This table holds calculated values of the formation energy and volume per atom for 10 crystals that contain silicon. The calculations were done in GPAW 26.7.0 at the PBEsol level. Unlike the other columns, the mean atomic mass needs no calculation of the crystal. The formula fixes it.

```
crystal,structure,formation energy (eV/atom),mean atomic mass (u),volume per atom (Å³)
HfWSi4,Amm2,-0.3000,79.1,14.87
ZrTaSi,Pnma,-0.7832,100.1,17.56
Si4GeSn,Imm2,0.0914,50.6,22.66
Fe2NiMo2Si4,P3m1,-0.1436,52.7,13.67
ZrNb2PdSi4,Pm,-0.5897,62.0,15.48
TaVSi2Ge2,Cm,-0.3548,72.2,14.38
Si7GeSn4,Cm,0.1144,62.0,24.66
Si3Ge4Sn,Pmm2,0.0479,61.7,22.99
Ni2PtIrSi4,Pm,-0.6577,77.1,13.22
Pt3SiGe,Cmcm,-0.5790,137.2,15.49
```

There is a general tendency for the mean atomic mass to be lower in crystals whose formation energy is higher. Not every pair follows this. Although HfWSi4 has a higher formation energy than ZrNb2PdSi4 (-0.3000 eV/atom against -0.5897 eV/atom), its mean atomic mass is higher (79.1 u against 62.0 u). Si7GeSn4 and Fe2NiMo2Si4 form a further exception. The formation energy of Si7GeSn4 is higher (0.1144 eV/atom against -0.1436 eV/atom for Fe2NiMo2Si4), while the mean atomic mass of Si7GeSn4 is higher, with 62.0 u against 52.7 u. The formation energy of ZrNb2PdSi4 (-0.5897 eV/atom) is close to that of Pt3SiGe (-0.5790 eV/atom). Their mean atomic mass, however, is quite different, 62.0 u for ZrNb2PdSi4 and 137.2 u for Pt3SiGe. Averaged over the 3 crystals that contain tin, the formation energy is 0.0846 eV/atom, compared with -0.4869 eV/atom for the remaining crystals. Among these crystals, Si7GeSn4 has the highest formation energy, at 0.1144 eV/atom, and ZrTaSi the lowest formation energy, at -0.7832 eV/atom.